## How single layers compare: mean nearest-neighbour distance and band gap

This table covers 12 single layers. Its columns show the mean nearest-neighbour distance and band gap. Each value is the result of a calculation with PBEsol+U, done in VASP.

<table>
<tr><th>crystal</th><th>mean nearest-neighbour distance (Å)</th><th>band gap (eV)</th></tr>
<tr><td>WMoS3O</td><td>2.2289</td><td>1.51</td></tr>
<tr><td>WMoS2O2</td><td>2.1447</td><td>1.23</td></tr>
<tr><td>CrGaS2Cl2</td><td>2.3854</td><td>0.39</td></tr>
<tr><td>CrGaS2I2</td><td>2.5345</td><td>0.48</td></tr>
<tr><td>CrGaS2Br2</td><td>2.4482</td><td>0.55</td></tr>
<tr><td>WMoO4</td><td>2.0242</td><td>1.09</td></tr>
<tr><td>CrClO</td><td>2.1063</td><td>1.76</td></tr>
<tr><td>NiBr2</td><td>2.5204</td><td>2.12</td></tr>
<tr><td>WMoS4</td><td>2.3969</td><td>1.76</td></tr>
<tr><td>NiI2</td><td>2.7174</td><td>1.26</td></tr>
<tr><td>WMoSO3</td><td>2.0849</td><td>1.13</td></tr>
<tr><td>ZnCl2</td><td>2.4196</td><td>5.01</td></tr>
</table>

Does the mean nearest-neighbour distance follow the band gap here? Not in any clear way. At the top for band gap stands ZnCl2, with 5.01 eV. At the bottom stands CrGaS2Cl2, with 0.39 eV. On average, the band gap is 0.47 eV for the 3 crystals that contain gallium, and 1.87 eV for the others.